I calculated the change in volume per atom and distance to the site's neighbours of 7 point defects in crystals that contain nitrogen with PET-OMat-S, using UPET 0.3.1, and the values are collected in the table below.

```
crystal     crystal structure                      defect  change in volume (%)  mean distance to neighbours (Å)
Ti5C2N3                  C2/m   V-doped, cell of 30 atoms                 -0.73                            2.134
Ge3Sn3N8                   C2  Al-doped, cell of 28 atoms                  0.09                            1.885
GaIn3N4                 P-43m                     6.25% C                  0.54                            2.126
AlGa2In3N6                 Cm                     8.33% C                  0.94                            2.070
Hf4AlN3              P6_3/mmc                     16.7% C                  1.12                            2.256
Hf4C3N                   R-3m                      25% Zr                  1.14                            2.354
Hf2Ti3N5                 Immm                      10% Se                  7.29                            2.489
```

As far as I can see, change in volume per atom and distance to the site's neighbours tend to rise together here. An exception I noticed is AlGa2In3N6 with 8.33% C: its change in volume per atom of 0.94 % is above the -0.73 % of V-doped Ti5C2N3, but its distance to the site's neighbours, 2.070 Å, is smaller than the 2.134 Å I get for V-doped Ti5C2N3. Of all the crystals here, Hf2Ti3N5 with 10% Se has the largest change in volume per atom, 7.29 %, and V-doped Ti5C2N3 the smallest change in volume per atom, -0.73 %.